Density of states near the Fermi level and work function for a set of films that contain germanium

The table lists the density of states near the Fermi level and work function of 20 films that contain germanium, calculated with PBEsol in the unnamed plane-wave code.

| crystal | crystal structure | film | DOS within 0.2 eV of the Fermi level (states/eV per atom) | work function (eV) |
|---|---|---|---|---|
| LaCo2Ge2(100) | I4/mmm | 8.0 Å | 0.7 | 4.1 |
| Hf2Ge3Sn(100) | – | 8 Å, Sn at the surface | 0.6 | 4.5 |
| Hf3Ge2(100) | P4/mbm | 14.2 Å | 0.8 | 3.9 |
| Co3PdGe4(100) | – | 11 Å, Pd at the surface | 0.6 | 4.7 |
| GePb2C(11-20) | R3m | 6.1 Å | 0.3 | 3.4 |
| CoIrSiGe(001) | P2_1 | 4.7 Å | 0.4 | 4.8 |
| NiGe(001) | Pnma | 5.7 Å | 0.6 | 4.4 |
| Zr3Ti3SiGe2(10-10) | P-62m | 12.1 Å | 0.9 | 3.6 |
| GeSb2Te4(10-11) | R-3m | 3.7 Å | 0.5 | 4.9 |
| Cu3Ge(0001) | P6_3/mmc | 12.5 Å | 0.3 | 4.8 |
| WGeSn(100) | C2/m | 8.6 Å | 0.6 | 4.5 |
| TiTaSi2Ge2(100) | C2 | 10.6 Å | 0.5 | 4.4 |
| Ti2Ta2NbSi2Ge2(001) | – | 13 Å, Ti at the surface | 1.0 | 4.9 |
| ThGe2(001) | – | 10 Å, Th at the surface | 0.6 | 3.6 |
| LaPt2SiGe(010) | Pmm2 | 15.1 Å | 0.5 | 4.1 |
| Li4MgHg2Ge(11-20) | R3m | 9.1 Å | 0.3 | 3.7 |
| Th5Ge2Pb3(11-20) | – | 9 Å, Ge at the surface | 0.8 | 3.1 |
| HfCo4Ge6(100) | I-42m | 9.2 Å | 0.7 | 4.6 |
| W3Si4Ge2(010) | C2/m | 4.6 Å | 0.5 | 4.6 |
| TiCoGe(10-10) | P-62m | 15.8 Å | 0.9 | 4.0 |

In this table, the work function and the density of states near the Fermi level show no clear relation.